Minimum direct gap, effective hole mass and effective electron mass computed for a set of crystals of 5 elements

For 7 crystals of 5 elements, the minimum direct gap, effective hole mass and effective electron mass were calculated with r2SCAN in VASP and are given in the table. Before these calculations, the structures were relaxed with PBE. The mean atomic mass is not a result of the calculations but follows from the formula.

| crystal | structure | minimum direct gap (eV) | hole mass (mₑ) | electron mass (mₑ) | mean atomic mass (u) |
|---|---|---|---|---|---|
| Zn4SiGeSn2N8 | P1 | 1.503 | 0.49 | 0.164 | 44 |
| BaCaLuAsO6 | F-43m | 3.713 | 1.31 | 0.394 | 52 |
| Li2Pt4BiAsO8 | P4mm | 1.217 | 0.59 | 0.428 | 75 |
| NaLiTaNbO6 | R3 | 3.641 | 3.06 | 1.432 | 40 |
| ZrHfSiGeO8 | I-4m2 | 5.316 | 2.77 | 1.671 | 42 |
| ZrHfSiGeO8 | I-4 | 4.754 | 1.56 | 1.792 | 42 |
| ZrHfTiGeO8 | I-4 | 3.866 | 2.18 | 2.646 | 43 |

The mean atomic mass tends to fall as the effective hole mass rises across the table. BaCaLuAsO6 and Zn4SiGeSn2N8 are one exception to this tendency: BaCaLuAsO6 has the larger effective hole mass (1.31 mₑ against 0.49 mₑ), yet its mean atomic mass is higher (52 u against 44 u). Of all entries, NaLiTaNbO6 has the largest effective hole mass (3.06 mₑ) and Zn4SiGeSn2N8 the smallest effective hole mass (0.49 mₑ).